# Point defects in crystals that contain germanium: gap between filled and empty levels and maximum atomic spin moment

Here you will find calculated values of the gap between filled and empty levels and maximum atomic spin moment for 10 point defects in crystals that contain germanium. The calculations were done with HSE06@PBE in GPAW 26.7.0. The geometries were not relaxed with the method used for the values here, but with PBEsol.

```
crystal     crystal structure                                      defect  gap between filled and empty levels (eV)  max. spin moment of an atom (μB)
GeSnS4                    I-4                  Bi-doped, cell of 30 atoms                                     0.757                              0.11
Si3Ge3N8                   Pm                   C-doped, cell of 28 atoms                                     2.005                              0.24
Hf3Ge3N8                   R3            N interstitial, cell of 29 atoms                                     1.259                              0.15
CaLi2GeSO3                 Cm                  Sb-doped, cell of 32 atoms                                     1.149                              0.17
SiGeS4                    I-4                   P-doped, cell of 30 atoms                                     1.720                              0.28
MgGa2GeN4                 I-4                Ge vacancy, cell of 39 atoms                                     1.445                              0.28
Li2ZnGeO4                  Pc                                     12.5% N                                     2.182                              0.28
ZrHfGe2O8                 I-4  Ge vacancy (site 1 of 2), cell of 23 atoms                                     2.109                              0.43
Mg2SiGeN4                P2_1                   C-doped, cell of 32 atoms                                     1.934                              0.22
Hf2SiGeO8                 I-4            F interstitial, cell of 25 atoms                                     1.526                              0.25
```

Crystals with a larger gap between filled and empty levels mostly have a larger maximum atomic spin moment as well, though not in every case. Not every pair follows the trend. C-doped Si3Ge3N8, whose gap between filled and empty levels is larger than that of the Ge vacancy in MgGa2GeN4 (2.005 eV versus 1.445 eV), has a maximum atomic spin moment of 0.24 μB, which is smaller than the 0.28 μB found for the Ge vacancy in MgGa2GeN4. A further exception is C-doped Mg2SiGeN4 compared with the F interstitial in Hf2SiGeO8: C-doped Mg2SiGeN4 has the larger gap between filled and empty levels (1.934 eV against 1.526 eV), yet its maximum atomic spin moment of 0.22 μB is smaller than the 0.25 μB found for the F interstitial in Hf2SiGeO8.